The table below lists the heat capacity at 300 K, lattice parameter a and elastic constant C13 of 6 crystals of space group R3m, all calculated with r2SCAN in VASP.

| crystal | isobaric heat capacity at 300 K (J/(K·mol of atoms)) | a (Å) | C13 (GPa) |
|---|---|---|---|
| B2SbAs | 18.1 | 3.56 | 36 |
| MgS | 21.9 | 4.01 | 42 |
| Al2SbAs | 22.5 | 4.19 | 32 |
| MgSe | 23.0 | 4.21 | 34 |
| In2SbAs | 24.1 | 4.48 | 27 |
| MgTe | 23.5 | 4.57 | 25 |

Of the crystals listed, In2SbAs has the highest heat capacity at 300 K, 24.1 J/(K·mol of atoms), and B2SbAs the lowest, 18.1 J/(K·mol of atoms). As a rule, though not always, a crystal with a larger lattice parameter a also has a higher heat capacity at 300 K. MgTe and In2SbAs go against this trend. MgTe has the larger lattice parameter a of the two (4.57 Å against 4.48 Å), yet its heat capacity at 300 K, 23.5 J/(K·mol of atoms), is lower than that of In2SbAs, 24.1 J/(K·mol of atoms). Only one element differs between the members of the series MgS 21.9 J/(K·mol of atoms), MgSe 23.0 J/(K·mol of atoms), MgTe 23.5 J/(K·mol of atoms), moving down a group, and the heat capacity at 300 K increases throughout.